For 13 crystals that contain scandium, the density of states near the Fermi level and mean nearest-neighbour distance were calculated with PBEsol, using VASP 6.6.1. The values are collected below.

| crystal | DOS within 0.2 eV of the Fermi level (states/eV per atom) | mean nearest-neighbour distance (Å) |
|---|---|---|
| Sc3Zn (Cu3Au type) | 1.37 | 3.065 |
| Sc2Al (P6_3/mmc) | 1.31 | 2.883 |
| ScTi6W (P-6m2) | 1.31 | 2.841 |
| ScAuSn (P6_3/mmc) | 0.83 | 2.837 |
| ScTaZnRe (F-43m) | 0.64 | 2.767 |
| Sc2SiGe (Amm2) | 0.50 | 2.621 |
| Sc3MoN (Pm-3m) | 1.03 | 2.354 |
| Sc2ZrHf5N2 (Amm2) | 0.62 | 2.352 |
| Sc2Hf3BC4 (R3m) | 0.43 | 2.294 |
| ScTi3N4 (Pm-3m) | 0.39 | 2.134 |
| Sc2CuGeN4 (P-6m2) | 0.44 | 2.009 |
| ScWO4 (Cmmm) | 0.35 | 1.973 |
| ScTiAl2O6 (R3) | 0.51 | 1.907 |

Sorting by mean nearest-neighbour distance roughly sorts by density of states near the Fermi level as well, in the same direction. Compare Sc2Hf3BC4 and ScTiAl2O6: the mean nearest-neighbour distance is 2.294 Å for Sc2Hf3BC4 and 1.907 Å for ScTiAl2O6, while the density of states near the Fermi level is 0.43 states/eV per atom and 0.51 states/eV per atom. So here the larger mean nearest-neighbour distance goes with the lower density of states near the Fermi level. The highest density of states near the Fermi level in the set belongs to Sc3Zn at 1.37 states/eV per atom, the lowest to ScWO4 at 0.35 states/eV per atom.